# Table of formation energy and effective electron mass for crystals of four elements

The table below lists the formation energy and effective electron mass of 15 crystals of four elements, all calculated with PBEsol in CP2K.

```
crystal              formation energy (eV/atom)  electron mass (mₑ)
AlGaIn3P5 (C222_1)                      -0.3096               0.083
NaLiAs2Se4 (Cm)                         -0.5048               0.120
SiGe3N4O2 (P1)                          -0.8366               0.365
SrCaSn2O6 (Amm2)                        -2.0965               0.201
Ba2SrSn3O9 (P4/mmm)                     -2.1703               0.159
Ba2ZnWO6 (Fm-3m)                        -2.5851               1.489
Hf2GeSnO8 (P2)                          -2.5994               0.444
Hf2WMoO10 (Pm)                          -2.6421               0.834
Mg2HfTiO6 (P4/mmm)                      -2.6796               0.274
KHf2BiO6 (P4/mmm)                       -2.7321               0.432
KLiTa2O6 (R3)                           -2.8056               2.562
ScAl2GaO6 (Cm)                          -2.8194               0.381
KLaTi2O6 (I-42m)                        -3.0979               0.953
Sc2TaNbO8 (Cm)                          -3.2261               1.053
LuSc2AlO6 (P-6m2)                       -3.3367               0.588
```

Moving to entries with a higher formation energy, one usually finds that the effective electron mass is smaller. An exception is Ba2ZnWO6: its formation energy (-2.5851 eV/atom) is higher than that of ScAl2GaO6 (-2.8194 eV/atom), yet its effective electron mass, 1.489 mₑ, is larger than that of ScAl2GaO6 (0.381 mₑ).